The maximum shift of a host atom and defect formation energy in this table belong to 11 lithium interstitials and result from calculations with SevenNet-l3i5 in SevenNet 0.13.0.

| crystal | crystal structure | defect | max. shift of a host atom (Å) | defect formation energy (eV) |
|---|---|---|---|---|
| Si3N4 | P6_3/m | Li interstitial, cell of 29 atoms | 0.069 | -0.486 |
| SiGe | Pm | Li interstitial, cell of 33 atoms | 0.073 | -0.249 |
| SiGe3 | R-3m | Li interstitial, cell of 33 atoms | 0.102 | -0.175 |
| Si3Ge2 | R3m | Li interstitial, cell of 41 atoms | 0.102 | -0.108 |
| Si4Ge5Sn | R3m | Li interstitial, cell of 31 atoms | 0.122 | -0.063 |
| Al3GaO6 | R3 | Li interstitial, cell of 41 atoms | 0.238 | 0.536 |
| ZrHf3O8 | Pmm2 | Li interstitial, cell of 25 atoms | 0.286 | 1.183 |
| PbS | rock salt | Li interstitial, cell of 33 atoms | 0.317 | -0.826 |
| MgZnO2 | R-3m | Li interstitial, +2.4% biaxial strain in the (0001) plane, cell of 29 atoms | 0.336 | 1.796 |
| Li2IrReO6 | R3 | Li interstitial, cell of 41 atoms | 0.467 | -1.765 |
| K5Te3 | I4/m | Li interstitial, cell of 33 atoms | 0.558 | -0.450 |

This set of crystals shows no clear link between maximum shift of a host atom and defect formation energy. Of all entries, the Li interstitial in MgZnO2 shows the highest defect formation energy (1.796 eV) and the Li interstitial in Li2IrReO6 the lowest (-1.765 eV).

The defect energies assume neutral defects and atoms exchanged with the pure elements.